Calculations with LDA+SOC in FLEUR give the density of states near the Fermi level and Fermi velocity of the 6 crystals of space group P6/mmm listed here. The calculations start from structures that had already been relaxed with PBEsol. The mean atomic mass in the table is not a result of the calculations but follows directly from the chemical formula.

```
crystal  DOS within 0.2 eV of the Fermi level (states/eV per atom)  mean atomic mass (u)  mean Fermi velocity (×10⁵ m/s)
TaB2                                                          0.33                  67.5                            8.65
NbB2                                                          0.34                  38.2                            8.21
YSi2                                                          0.58                  48.4                            6.96
YGa2                                                          0.41                  76.1                            6.33
YB2                                                           0.33                  36.8                            5.93
VB2                                                           0.40                  24.2                            4.99
```

Along VB2 0.40 states/eV per atom, NbB2 0.34 states/eV per atom, TaB2 0.33 states/eV per atom, one element changes down a single group, and each step brings a smaller value of the density of states near the Fermi level. The mean atomic mass does not follow the density of states near the Fermi level in any clear way for these crystals. Of the crystals listed, 3 contain yttrium. Their mean density of states near the Fermi level is 0.44 states/eV per atom, while that of the others is 0.36 states/eV per atom.